## Calculated density, mean nearest-neighbour distance and band gap of crystals of space group Fm-3m

For each of 10 crystals of space group Fm-3m, density, mean nearest-neighbour distance and band gap are given. These were obtained with PBE+D3(BJ), run in Quantum ESPRESSO 7.5.

| crystal | density (g/cm³) | mean nearest-neighbour distance (Å) | band gap (eV) |
|---|---|---|---|
| LuAl2BiO6 | 8.7 | 2.0071 | 2.50 |
| KNaZn2F6 | 3.8 | 2.1972 | 3.53 |
| Li3Bi | 5.5 | 2.8222 | 0.41 |
| Cs2TeCl6 | 3.5 | 2.8277 | 2.61 |
| Cs2TeBr6 | 4.4 | 2.9885 | 1.95 |
| Na3Sb | 3.2 | 3.1908 | 0.62 |
| K3Bi | 3.6 | 3.6640 | 0.40 |
| Ba3Sb | 5.7 | 3.7062 | 0.00 |
| Rb3Sb | 3.7 | 3.7893 | 0.61 |
| Cs3Bi | 5.1 | 4.0119 | 0.41 |

Where the mean nearest-neighbour distance is larger, the band gap is usually smaller. Against this trend, the band gap of Na3Sb (0.62 eV) is larger than that of Li3Bi (0.41 eV), even though the mean nearest-neighbour distance of Na3Sb (3.1908 Å) is larger than that of Li3Bi (2.8222 Å). One more exception concerns Rb3Sb and K3Bi. The mean nearest-neighbour distance is larger for Rb3Sb (3.7893 Å) than for K3Bi (3.6640 Å), while the band gap of Rb3Sb (0.61 eV) is larger than that of K3Bi (0.40 eV).